# Calculated band gap and formation energy: crystals of space group P3m1 that contain selenium

The table below collects the band gap and formation energy for 14 crystals of space group P3m1 that contain selenium, computed with r2SCAN in GPAW. One column doesn't come from the calculations at all. The mean atomic mass follows directly from each formula.

```
crystal      band gap (eV)  formation energy (eV/atom)  mean atomic mass (u)
NiTeSe                 0.0                      -0.276                    88
MgCu7Se2S6             0.0                      -0.401                    51
Zn4Hg2TeSe5            0.0                      -0.578                    99
Cd3Te2Se               0.7                      -0.610                   112
Cd4Hg2SeS5             0.4                      -0.631                    91
Zn3CdTe2Se2            0.4                      -0.634                    90
Cd4TeSe3               0.5                      -0.694                   102
ZrHfSnSe6              0.0                      -0.850                    96
MgZn8CdSe10            1.5                      -0.888                    72
LiInSe2                0.5                      -0.966                    70
Mg4Hg2TeSe5            0.2                      -1.026                    85
MgZn2Se3               2.1                      -1.043                    65
Mg4TeSe3               2.3                      -1.352                    58
Mg4Se3S                3.5                      -1.519                    46
```

Here's one grouping: 6 crystals that contain magnesium, with a mean band gap of 1.6 eV, and the others, with a mean of 0.3 eV. As a rough rule in this table, a larger band gap goes along with a lower formation energy, with some exceptions. One exception is Cd3Te2Se against Mg4Hg2TeSe5: Cd3Te2Se has the larger band gap (0.7 eV against 0.2 eV), yet its formation energy is higher, -0.610 eV/atom against -1.026 eV/atom.